**Formation energy, volume per atom and density in crystals of space group I-4m2**

For 8 crystals of space group I-4m2, formation energy, volume per atom and density were calculated with LDA, using VASP. The results are collected below. The mean atomic masses were not computed but derived from the formulas.

| crystal | formation energy (eV/atom) | mean atomic mass (u) | volume per atom (Å³) | density (g/cm³) |
|---|---|---|---|---|
| Ga2InAs3 | -0.26 | 79.8 | 23.819 | 5.6 |
| Hf2Ti2CN | -1.09 | 79.8 | 13.919 | 9.5 |
| Hf4CN | -1.11 | 123.3 | 15.350 | 13.3 |
| PdPtSi | -0.72 | 109.9 | 14.939 | 12.2 |
| GaIn2As3 | -0.22 | 87.4 | 25.629 | 5.7 |
| AlIn2Bi2P | 0.03 | 117.6 | 30.782 | 6.3 |
| Ga2InN3 | -0.56 | 49.4 | 12.316 | 6.7 |
| Ga2InP3 | -0.33 | 57.9 | 21.271 | 4.5 |

Hf4CN and Ga2InP3 mark the two ends of the range in density, with 13.3 g/cm³ and 4.5 g/cm³. A higher density tends to come with a lower formation energy. The trend does not always hold. AlIn2Bi2P has a higher density than Ga2InP3 (6.3 g/cm³ against 4.5 g/cm³), yet its formation energy is higher: 0.03 eV/atom compared with -0.33 eV/atom.